**Crystals of space group Pm that contain silicon: densities of states near the Fermi level**

Below are the densities of states near the Fermi level of 10 crystals of space group Pm that contain silicon. The calculations used PBE as implemented in Quantum ESPRESSO. Structure relaxation was done separately, with PBEsol, before these runs. Mean atomic masses need no calculation of the kind above. They are read off the chemical formula.

```
crystal	mean atomic mass (u)	DOS within 0.2 eV of the Fermi level (states/eV per atom)
Ni3PtSi3Ge	66.01	0.288
Ti2NiPdSi4	46.65	0.449
CoNi2AuSi4	60.70	0.294
ZrNb2PdSi4	61.97	0.446
CoNi2PtSi4	60.47	0.275
CoPt5Si2Ge	129.24	0.514
Ni2PdPtSi4	66.40	0.242
Co2PtRuSi4	65.79	0.387
HfPt4Si3	130.38	0.357
NiPtIr2Si4	93.82	0.172
```

Of all entries, CoPt5Si2Ge has the highest density of states near the Fermi level (0.514 states/eV per atom) and NiPtIr2Si4 the lowest density of states near the Fermi level (0.172 states/eV per atom). Knowing the density of states near the Fermi level of a crystal in this table tells little about its mean atomic mass. For the 6 entries that contain nickel, the mean density of states near the Fermi level comes to 0.287 states/eV per atom. The other entries average 0.426 states/eV per atom.